**Calculated minimum direct gap and density for crystals of space group P-42_1m**

The following table contains calculated values: the minimum direct gap and density of 7 crystals of space group P-42_1m, obtained with PBEsol in the unnamed code.

\begin{tabular}{lrr}
\hline
crystal & minimum direct gap (eV) & density (g/cm³) \\
\hline
MgTe3 & 0.596 & 5.16 \\
BaSe3 & 1.023 & 5.77 \\
SnSiO4 & 2.022 & 5.90 \\
MgTaNbO6 & 2.483 & 6.39 \\
HfTiO4 & 2.489 & 7.06 \\
HfSnO4 & 2.566 & 8.08 \\
ZrHfO4 & 3.770 & 7.33 \\
\hline
\end{tabular}

On the whole, the crystals with the higher density are also those with the larger minimum direct gap. HfSnO4 and ZrHfO4 form an exception: with density values of 8.08 g/cm³ and 7.33 g/cm³, the minimum direct gap of HfSnO4 (2.566 eV) is smaller than that of ZrHfO4 (3.770 eV).